Computed minimum direct gap and formation energy for crystals that contain silicon

For 12 crystals that contain silicon, the minimum direct gap and formation energy given in the table were obtained from PBE calculations performed with VASP. The mean atomic mass is not a calculated result but follows directly from the chemical formula.

| crystal | structure | minimum direct gap (eV) | mean atomic mass (u) | formation energy (eV/atom) |
|---|---|---|---|---|
| K2HgSiSe4 | I-4 | 1.492 | 77.8 | -0.76 |
| SiGe4 | C2/m | 0.227 | 63.7 | 0.01 |
| Si3Ge7 | Cm | 0.531 | 59.3 | 0.01 |
| SiGePbS6 | P2 | 0.244 | 55.6 | -0.12 |
| SrSi2PbO6 | P4/mmm | 3.127 | 44.7 | -2.24 |
| Zr2HfSiO8 | Cmmm | 2.475 | 43.1 | -3.14 |
| Cd2SiGeO6 | R3 | 1.906 | 42.2 | -1.70 |
| LuScSi2O7 | C2 | 4.766 | 35.3 | -3.23 |
| MgHfSi2O7 | C2 | 4.838 | 33.7 | -3.02 |
| Si6PbC7 | I-4m2 | 0.786 | 32.8 | 0.06 |
| Mg4Si2GeSnN8 | P1 | 2.781 | 28.5 | -0.81 |
| ZnSiO3 | Cm | 0.740 | 28.3 | -1.97 |

Among the crystals in the table, MgHfSi2O7 has the largest minimum direct gap (4.838 eV), whereas SiGe4 has the smallest (0.227 eV). The formation energy tends to decrease as the minimum direct gap increases, so that crystals whose minimum direct gap is larger mostly show a lower formation energy. Not all pairs follow the trend. For Si6PbC7, the minimum direct gap is larger than for SiGePbS6 (0.786 eV against 0.244 eV), while the formation energy of Si6PbC7 (0.06 eV/atom) is higher than that of SiGePbS6 (-0.12 eV/atom). For the 6 crystals that contain oxygen, the mean minimum direct gap amounts to 2.975 eV, whereas the other crystals have a mean of 1.010 eV. Calculations of this kind do not show whether all of these crystals can be made, and some of them exist only on paper.